# Results for fluorine-doped crystals: change in volume per atom, substitution energy and distance to the site's neighbours

The table lists the change in volume per atom, substitution energy and distance to the site's neighbours of 12 fluorine-doped crystals, which we calculate with SevenNet-0 in SevenNet.

```
crystal     crystal structure                                                             defect  change in volume (%)  substitution energy (eV)  mean distance to neighbours (Å)
Cu2O                    Pn-3m                                          F-doped, cell of 24 atoms                   0.8                     0.290                             1.92
LuScAl2O6               P-3m1                                          F-doped, cell of 30 atoms                   1.1                     0.757                             1.92
YScTa2O8                   P2                                          F-doped, cell of 24 atoms                   0.8                     0.513                             2.16
MgZnO2                  P-4m2                                          F-doped, cell of 32 atoms                   2.3                     0.056                             2.20
Ba2ZrNbO6              P4/mmm                                          F-doped, cell of 40 atoms                   0.7                     0.627                             2.24
Ag2O                    Pn-3m                                          F-doped, cell of 24 atoms                   1.8                    -0.602                             2.24
LiNbO3                    R-3                                          F-doped, cell of 40 atoms                  -0.6                    -1.016                             2.25
Zn2Al3InO8                 Cm                                          F-doped, cell of 28 atoms                   2.4                     0.085                             2.26
Ba2TiNbO6              P4/mmm                                          F-doped, cell of 30 atoms                   1.0                    -0.393                             2.30
Zr3TiO8                 I-42m                                          F-doped, cell of 24 atoms                   2.2                    -0.125                             2.32
ZrTiCN                    R3m                                          F-doped, cell of 28 atoms                   1.5                    -1.248                             2.42
La2O3                   P-3m1  F-doped, −1% biaxial strain in the (0001) plane, cell of 30 atoms                   0.5                    -0.383                             2.82
```

- Of all entries, F-doped LuScAl2O6 shows the highest substitution energy (0.757 eV) and F-doped ZrTiCN the lowest substitution energy (-1.248 eV).
- In most cases, a larger distance to the site's neighbours goes with a lower substitution energy.
- F-doped Zr3TiO8 and F-doped Ag2O go against this tendency: F-doped Zr3TiO8 has the larger distance to the site's neighbours (2.32 Å against 2.24 Å), yet its substitution energy is higher, -0.125 eV against -0.602 eV.
- We find nearly the same distance to the site's neighbours for F-doped Ba2ZrNbO6 and F-doped LiNbO3, 2.24 Å and 2.25 Å, while their values of substitution energy, 0.627 eV and -1.016 eV, differ clearly.

The defects carry no charge, and the energies assume exchange of atoms with the pure elements.